### A look at minimum direct gaps in crystals that contain arsenic

For 9 crystals that contain arsenic, we calculated the minimum direct gaps with PBEsol0, using PySCF 2.15.1, and gathered the results in the table. For the geometry, an earlier relaxation with PBE was used. The mean atomic mass is simply worked out from the formula, not calculated like the other properties.

| crystal | structure | mean atomic mass (u) | minimum direct gap (eV) |
|---|---|---|---|
| Al2AsP | P-4m2 | 40.0 | 2.8 |
| Al3As2P | Imm2 | 43.6 | 3.0 |
| Al4As3P | Amm2 | 45.5 | 2.8 |
| AlAs | wurtzite | 51.0 | 3.0 |
| Al2GaAs3 | P3m1 | 58.1 | 2.3 |
| Al3SbAs2 | P3m1 | 58.8 | 1.9 |
| Ga2AsP | P-4m2 | 61.3 | 2.1 |
| GaAs | zinc blende | 72.3 | 1.3 |
| In4SbAsP2 | Pmm2 | 89.7 | 0.5 |

The mean atomic mass generally moves against the minimum direct gap. Crystals with a larger minimum direct gap mostly show a lower mean atomic mass, even if not all of them do. Compare AlAs with Al2AsP. AlAs has a larger minimum direct gap, 3.0 eV against 2.8 eV, and still its mean atomic mass, at 51.0 u, is higher than that of Al2AsP, at 40.0 u.